VASP 6.6.1 calculations at the PBE level supplied the ionisation energy, minimum direct gap and surface energy of the 7 films that contain arsenic collected here.

| crystal | crystal structure | film | ionisation energy (eV) | minimum direct gap (eV) | surface energy (J/m²) |
|---|---|---|---|---|---|
| AlAs(10-10) | wurtzite | 3.5 Å | 5.6 | 2.39 | 0.5 |
| Ga5SbAs2P2(11-20) | R3m | 4.1 Å | 5.3 | 1.72 | 0.4 |
| Al2Ga2AsP3(11-20) | R3m | 7.9 Å | 5.5 | 1.60 | 0.7 |
| Ga3SbAsP(010) | Cm | 4.1 Å | 5.2 | 1.59 | 0.4 |
| InAs(10-10) | wurtzite | 3.8 Å | 5.1 | 1.35 | 0.3 |
| GaAlAs2(100) | P-4m2 | 14.3 Å | 5.1 | 1.14 | 0.6 |
| GaAs(110) | zinc blende | 14.2 Å | 4.9 | 0.73 | 0.6 |

Of all the crystals listed, AlAs(10-10) has the largest minimum direct gap (2.39 eV) and GaAs(110) the smallest minimum direct gap (0.73 eV). A higher ionisation energy generally goes with a larger minimum direct gap here, although individual crystals may not follow it. The rule does not hold for every pair. Al2Ga2AsP3(11-20) has a higher ionisation energy than Ga5SbAs2P2(11-20) (5.5 eV against 5.3 eV), yet a smaller minimum direct gap (1.60 eV against 1.72 eV).